# Crystals that contain silver: band gaps

The band gaps given here for 7 crystals that contain silver are computed values. They come from B3PW91 calculations carried out with VASP. The atomic positions and cell shapes were taken from a prior r2SCAN relaxation. The mean atomic mass is derived from the formula of each crystal. It is not an output of the calculations.

```
crystal              mean atomic mass (u)  band gap (eV)
Al2CuAgO4 (P-6m2)                      36          2.805
Y2CuAgO4 (P-6m2)                       52          3.833
CdAg2SnSe2S2 (Fmm2)                    84          1.204
Ag2HgSnSe2S2 (Amm2)                    95          0.979
Ag2HgSnSe2S2 (Cm)                      95          0.972
Ag2HgSnSe2S2 (Fmm2)                    95          0.933
Ag2HgSnSe2S2 (C2)                      95          0.936
```

Mean atomic mass and band gap tend to move in opposite directions. Where the mean atomic mass is higher, the band gap is usually smaller. Compare Y2CuAgO4 with Al2CuAgO4. The mean atomic mass is 52 u for Y2CuAgO4 and 36 u for Al2CuAgO4. The band gap, however, is 3.833 eV for Y2CuAgO4 and 2.805 eV for Al2CuAgO4, so that of Y2CuAgO4 is larger.